Here are 9 crystals of three elements with their effective hole mass and minimum direct gap. None of these numbers were measured. They come from LAK calculations run in VASP. These calculations start from structures that were already relaxed with r2SCAN. The mean atomic mass is bookkeeping. It follows from the formula of each crystal.

```
crystal    structure  hole mass (mₑ)  minimum direct gap (eV)  mean atomic mass (u)
La3AlO6         Amm2           5.262                     3.60                  54.0
ZrHfO4      P2_12_12           2.655                     5.05                  55.6
K3I2Cl         P-3m1           1.242                     4.26                  67.8
Zr3SiO8         Pmmm           1.142                     2.06                  35.8
MgZn3S4           Pm           0.554                     3.43                  43.6
Al6AsP5           Cm           0.372                     2.50                  32.6
AlBAs2    I2_12_12_1           0.352                     1.56                  46.9
Pb6Te5Se       P-3m1           0.145                     1.17                 163.3
Si5Ge6Pb          Cm           0.140                     0.44                  65.3
```

In most cases, the crystal with the larger effective hole mass also has the larger minimum direct gap. La3AlO6 and ZrHfO4 go against the trend. The effective hole mass is 5.262 mₑ for La3AlO6 and 2.655 mₑ for ZrHfO4. But the minimum direct gap is 3.60 eV for La3AlO6 and 5.05 eV for ZrHfO4, so it is smaller for La3AlO6. ZrHfO4 has the largest minimum direct gap in the table, at 5.05 eV. Si5Ge6Pb has the smallest, at 0.44 eV. On average, the minimum direct gap is 3.57 eV for the 3 crystals that contain oxygen, and 2.23 eV for the others.